# Calculated distance to the site's neighbours, change in volume per atom and maximum atomic spin moment of point defects in crystals that contain thallium

Each row is one of 8 point defects in crystals that contain thallium. The columns give the distance to the site's neighbours, change in volume per atom and maximum atomic spin moment. These were calculated in Quantum ESPRESSO with PBEsol.

| crystal | crystal structure | defect | mean distance to neighbours (Å) | change in volume (%) | max. spin moment of an atom (μB) |
|---|---|---|---|---|---|
| TlAgGeF6 | F-43m | V-doped, cell of 36 atoms | 1.852 | 0.1 | 0.8 |
| AlTlF4 | P4/mmm | 6.25% O | 1.878 | −0.9 | 0.6 |
| VTl3Se4 | I-43m | 6.25% P | 2.249 | −1.4 | 0.2 |
| NaTlO2 | R-3m | Cd-doped, cell of 28 atoms | 2.298 | −0.7 | 0.1 |
| VTl3S4 | I-43m | I-doped, cell of 32 atoms | 2.578 | 2.6 | 0.7 |
| KCr2TlF6 | Fm-3m | Pb-doped, cell of 40 atoms | 2.794 | 0.9 | 3.2 |
| TlCl | Cmcm | Se-doped, cell of 24 atoms | 3.050 | −0.6 | 0.3 |
| TlPF6 | R-3m | Pb-doped, cell of 32 atoms | 3.081 | −0.2 | 0.4 |

The maximum atomic spin moment is largest for Pb-doped KCr2TlF6 (3.2 μB) and smallest for Cd-doped NaTlO2 (0.1 μB). Crystals with a larger maximum atomic spin moment mostly have a larger change in volume per atom. Compare AlTlF4 with 6.25% O and Se-doped TlCl. AlTlF4 with 6.25% O has a larger maximum atomic spin moment, 0.6 μB against 0.3 μB. Yet its change in volume per atom is smaller, −0.9 % against −0.6 %. The 4 crystals that contain fluorine have a mean maximum atomic spin moment of 1.2 μB. The others have a mean of 0.3 μB.